# Computed lattice parameter a, density and effective electron mass for crystals of space group P4/mbm that contain oxygen

The table below lists the lattice parameter a, density and effective electron mass of 6 crystals of space group P4/mbm that contain oxygen, calculated with r2SCAN in VASP 6.6.1. The column for the mean atomic mass is derived from the formula of each crystal rather than from the calculations.

<table>
<tr><th>crystal</th><th>mean atomic mass (u)</th><th>a (Å)</th><th>density (g/cm³)</th><th>electron mass (mₑ)</th></tr>
<tr><td>Pb2CBr2O3</td><td>79.28</td><td>8.3668</td><td>6.578</td><td>0.526</td></tr>
<tr><td>Sr2ZrSnO6</td><td>48.12</td><td>5.7467</td><td>5.858</td><td>0.380</td></tr>
<tr><td>SrHfO3</td><td>62.82</td><td>5.7388</td><td>7.657</td><td>0.504</td></tr>
<tr><td>Sr2HfSnO6</td><td>56.84</td><td>5.7226</td><td>7.017</td><td>0.378</td></tr>
<tr><td>NaSbO3</td><td>38.55</td><td>5.4018</td><td>5.564</td><td>0.356</td></tr>
<tr><td>LiTaO3</td><td>47.18</td><td>5.3852</td><td>6.888</td><td>0.463</td></tr>
</table>

The effective electron mass ranges from 0.356 mₑ for NaSbO3 to 0.526 mₑ for Pb2CBr2O3. A tendency can be observed for the mean atomic mass to be higher in crystals whose effective electron mass is larger, though not without exceptions. LiTaO3 departs from this tendency: its effective electron mass is larger than that of Sr2HfSnO6 (0.463 mₑ against 0.378 mₑ), yet its mean atomic mass is lower (47.18 u against 56.84 u). The present calculations say nothing about whether each crystal can be synthesised, and certain of them exist only on paper.